### Table of maximum gap near the Fermi level and change in volume per atom for point defects in crystals that contain oxygen

Listed below are 16 point defects in crystals that contain oxygen with their maximum gap near the Fermi level and change in volume per atom. All values were computed with PBEsol using VASP 6.6.1.

| crystal | crystal structure | defect | max. gap near the Fermi level (eV) | change in volume (%) |
|---|---|---|---|---|
| PtGeO3 | Cc | 16.7% Ga | 0.430 | -0.37 |
| Si3GeO8 | Immm | Fe-doped, cell of 36 atoms | 0.790 | 0.95 |
| SiGe3O8 | P2/m | 6.25% Cl | 1.350 | 10.63 |
| BaSnO3 | cubic perovskite | 14.3% V | 1.569 | -1.90 |
| Nb2O5 | Pmmn | 5% Cl | 1.754 | 2.23 |
| Li2H2SeO5 | P2_1 | 12.5% Hg | 1.907 | 2.27 |
| TiO2 | P4_2/mnm | Cl-doped, cell of 24 atoms | 1.913 | 4.67 |
| LiIO3 | P6_3 | 16.7% N | 1.949 | -1.20 |
| ScGa2InO6 | P-3m1 | Zn-doped, cell of 30 atoms | 1.974 | 0.47 |
| SrSc2O4 | Cmcm | Bi-doped, cell of 42 atoms | 2.042 | 2.57 |
| Mg4ZnO5 | R-3m | 6.67% F | 2.723 | 2.78 |
| LiH2BrO | Cmcm | 25% Te | 2.924 | 4.35 |
| LaTaO4 | Cmc2_1 | F-doped, cell of 24 atoms | 3.268 | 0.35 |
| ZrO2 | P2_1/c | H-doped, cell of 24 atoms | 3.649 | -0.12 |
| LaAlO3 | I4/mcm | 12.5% Ba | 3.665 | 0.88 |
| KLaO2 | R-3m | Ba-doped, cell of 28 atoms | 3.771 | 1.33 |

No clear relation between maximum gap near the Fermi level and change in volume per atom is apparent in this table. The largest maximum gap near the Fermi level in the table belongs to Ba-doped KLaO2 (3.771 eV), the smallest to PtGeO3 with 16.7% Ga (0.430 eV).